**Elastic constant C44, bulk modulus and longitudinal speed of sound of crystals with the cubic Laves structure**

For 6 crystals with the cubic Laves structure, the elastic constant C44, bulk modulus and longitudinal speed of sound below were computed with CHGNet 0.3.0 using the chgnet package.

<table>
<tr><th>crystal</th><th>C44 (GPa)</th><th>bulk modulus (GPa)</th><th>longitudinal speed of sound (km/s)</th></tr>
<tr><td>HfCo2</td><td>33</td><td>168.79</td><td>4.191</td></tr>
<tr><td>HfCd2</td><td>32</td><td>136.21</td><td>4.071</td></tr>
<tr><td>HfZn2</td><td>21</td><td>84.82</td><td>3.271</td></tr>
<tr><td>DyAl2</td><td>11</td><td>78.57</td><td>3.992</td></tr>
<tr><td>ScAl2</td><td>15</td><td>70.94</td><td>5.370</td></tr>
<tr><td>LaAl2</td><td>10</td><td>62.77</td><td>4.066</td></tr>
</table>

Where the bulk modulus is higher, the elastic constant C44 tends to be higher too. DyAl2 goes against this: its bulk modulus is higher than that of ScAl2 (78.57 GPa against 70.94 GPa), yet its elastic constant C44 is lower (11 GPa against 15 GPa). The bulk modulus ranges from 62.77 GPa for LaAl2 to 168.79 GPa for HfCo2.